### Sulfur vacancies: defect formation energy and gap between filled and empty levels

The following values are calculated, not measured: defect formation energy and gap between filled and empty levels for 8 sulfur vacancies, obtained with PBE in Quantum ESPRESSO.

\begin{tabular}{lrrrr}
\hline
crystal & crystal structure & defect & defect formation energy (eV) & gap between filled and empty levels (eV) \\
\hline
Mg2SeS & R3m & S vacancy (site 2 of 2), cell of 31 atoms & 4.372 & 1.45 \\
Zn3CdSeS3 & Cm & S vacancy (site 3 of 3), +1.6\% biaxial strain in the (001) plane, cell of 31 atoms & 3.043 & 1.33 \\
LiAuS & Fddd & S vacancy, cell of 23 atoms & 2.040 & 1.72 \\
Cd4HgS5 & R3m & S vacancy (site 3 of 5), cell of 29 atoms & 1.973 & 0.61 \\
ZnS & wurtzite & S vacancy, −1\% biaxial strain in the (0001) plane, cell of 35 atoms & 1.778 & 2.08 \\
La3AgGeS7 & P6\_3 & S vacancy (site 3 of 3), cell of 23 atoms & 1.577 & 1.78 \\
KS & P-62m & S vacancy (site 2 of 2), cell of 35 atoms & 1.045 & 1.61 \\
BaTiS3 & Amm2 & S vacancy (5-fold site), cell of 29 atoms & 0.880 & 0.00 \\
\hline
\end{tabular}

The gap between filled and empty levels does not follow the defect formation energy in any recognisable pattern here. Of the crystals listed, the S vacancy in ZnS has the largest gap between filled and empty levels, at 2.08 eV, while the S vacancy in BaTiS3 has the smallest, at 0.00 eV. For the defects, which are neutral, the energies are referenced to the pure elements as the source and sink of atoms.